Computed values for crystals that contain platinum: maximum zone-centre phonon frequency without LO shift and formation energy

For 9 crystals that contain platinum, the maximum zone-centre phonon frequency without LO shift and formation energy were calculated with SevenNet-0, using SevenNet 0.13.0, and are collected in the table below. Unlike the other columns, the mean atomic mass comes from the formula alone and was not calculated.

```
crystal,"max. phonon at Γ, no LO shift (cm⁻¹)",mean atomic mass (u),formation energy (eV/atom)
Ni2AuPtSi4 (Pm),377.05,77.72,-0.37
VNiPt2Si2 (Pmc2_1),372.99,92.66,-0.59
Al3CoNiPt (P4mm),323.71,65.61,-0.76
Al6CuPt2 (I4/mmm),294.14,68.40,-0.70
Mg2GaPt (F-43m),263.78,78.35,-0.54
V4CoNiPt2 (Pm),245.13,88.94,-0.33
FeNi2Pt (P2/m),238.89,92.08,-0.04
Cu3Pt2 (P-3m1),229.14,116.16,0.09
YPtSb (half-Heusler),153.97,135.25,-1.22
```

Of the crystals in the table, Cu3Pt2 has the highest formation energy (0.09 eV/atom) and YPtSb has the lowest formation energy (-1.22 eV/atom). In this table, the formation energy and the mean atomic mass show no clear relation to each other.